The maximum shift of a host atom and defect formation energy shown below for 18 gallium interstitials were calculated with PET-OMat-S, with every run done in UPET.

| crystal | crystal structure | defect | max. shift of a host atom (Å) | defect formation energy (eV) |
|---|---|---|---|---|
| GaInAsN | P3m1 | Ga interstitial, cell of 37 atoms | 0.152 | 2.04 |
| Ga2BiAs | C222 | Ga interstitial, −1.5% biaxial strain in the (110) plane, cell of 33 atoms | 0.131 | 1.07 |
| GaP | wurtzite | Ga interstitial, cell of 37 atoms | 0.133 | 2.38 |
| TiGa5Co | P4/mmm | Ga interstitial, cell of 29 atoms | 0.187 | 2.26 |
| Li2AlGaGe2 | R3m | Ga interstitial, cell of 25 atoms | 0.122 | 1.62 |
| Ga3In2Sb5 | R3m | Ga interstitial, cell of 31 atoms | 0.111 | 0.96 |
| AlGa3P4 | Pmm2 | Ga interstitial, cell of 33 atoms | 0.236 | 3.11 |
| Ga3InSb4 | Amm2 | Ga interstitial, cell of 33 atoms | 0.182 | 1.07 |
| Al2GaInO6 | R3 | Ga interstitial, cell of 41 atoms | 1.198 | 6.50 |
| GaAl3N4 | P3m1 | Ga interstitial, +3% biaxial strain in the (0001) plane, cell of 33 atoms | 0.817 | 7.87 |
| AlGa2AsP2 | P3m1 | Ga interstitial, cell of 25 atoms | 0.161 | 2.93 |
| GaIn2N3 | P3m1 | Ga interstitial, cell of 37 atoms | 1.294 | 3.38 |
| Hf5Ga3 | P6_3/mcm | Ga interstitial, cell of 33 atoms | 0.225 | 0.13 |
| AlGaIn2N4 | I-4 | Ga interstitial, cell of 33 atoms | 0.723 | 6.14 |
| Y3Al2GaIn2N8 | Cm | Ga interstitial, cell of 33 atoms | 1.516 | 4.47 |
| AlGaIn2As4 | P-42m | Ga interstitial, cell of 33 atoms | 0.115 | 1.88 |
| YGaIn2O6 | R3 | Ga interstitial, cell of 41 atoms | 0.544 | 3.32 |
| AlGa3In2As6 | C2 | Ga interstitial, cell of 37 atoms | 0.221 | 1.94 |

There is a general trend for the maximum shift of a host atom and the defect formation energy to rise together, although it does not hold for every crystal. Compare the Ga interstitial in Hf5Ga3 and the Ga interstitial in GaP. The maximum shift of a host atom of the Ga interstitial in Hf5Ga3 (0.225 Å) is larger than that of the Ga interstitial in GaP (0.133 Å), but the defect formation energy of the Ga interstitial in Hf5Ga3 (0.13 eV) is lower than that of the Ga interstitial in GaP (2.38 eV).